Calculated values of Young's modulus and bulk modulus follow for 16 crystals that contain oxygen. Method: PET-OMat-S. Program: UPET 0.3.1.

```
crystal            Young's modulus (GPa)  bulk modulus (GPa)
Li2TaAsO6 (R3)                       282               151.9
TiTa2NbO8 (Cmm2)                     234               230.0
TiTa2VO8 (P2/m)                      212               178.7
Ta3WO8 (Pmmm)                        212               220.8
VWO5 (Pmm2)                          184               157.1
VFeO3 (R32)                          180               181.4
Ta2MnFeO8 (Cm)                       157               158.6
MnCoRu2O6 (R3)                       155               183.8
TiTaNb2O8 (Cm)                       141               161.3
GeSn3O8 (P-4m2)                      137               142.6
Li2FeSiO4 (I-42m)                    126                45.2
MgO (P4_2/mnm)                       107               106.0
LaMnBiO (P4/nmm)                      94                43.9
SrPd2O6 (P-31m)                       87                86.9
TiSiO4 (F-43m)                        73               111.9
In2NiSnO6 (P-6m2)                     60               150.5
```

Crystals with a higher Young's modulus mostly have a higher bulk modulus as well. Li2TaAsO6 and MnCoRu2O6 go against this. Li2TaAsO6 has the higher Young's modulus (282 GPa against 155 GPa), yet its bulk modulus is lower: 151.9 GPa against 183.8 GPa. The same kind of exception occurs for Li2FeSiO4 and In2NiSnO6. Li2FeSiO4 has the higher Young's modulus, 126 GPa compared with 60 GPa. Its bulk modulus, however, is lower, 45.2 GPa compared with 150.5 GPa. The 6 crystals that contain tantalum have a mean bulk modulus of 183.6 GPa. The others average 120.9 GPa.